The volume per atom and net spin moment per atom outside the frozen 4f shells of crystals of space group I4/mmm that contain tin

For 6 crystals of space group I4/mmm that contain tin, the table gives the volume per atom and net spin moment per atom outside the frozen 4f shells as calculated with PBE. The calculations were run in VASP.

| crystal | volume per atom (Å³) | net moment per atom, without frozen 4f (μB) |
|---|---|---|
| TmCo4Sn8 | 19.77 | 0.13 |
| Tm4Mn4Sn7 | 21.65 | 0.75 |
| Er12Mn2Sn3 | 26.62 | 0.00 |
| Tm2Co5Sn9 | 19.52 | 0.27 |
| Dy2Tm2Ni4Sn7 | 20.55 | 0.00 |
| ErFeNiSn3 | 21.29 | 0.25 |

The values in the table do not show any clear tendency linking the net spin moment per atom outside the frozen 4f shells with the volume per atom.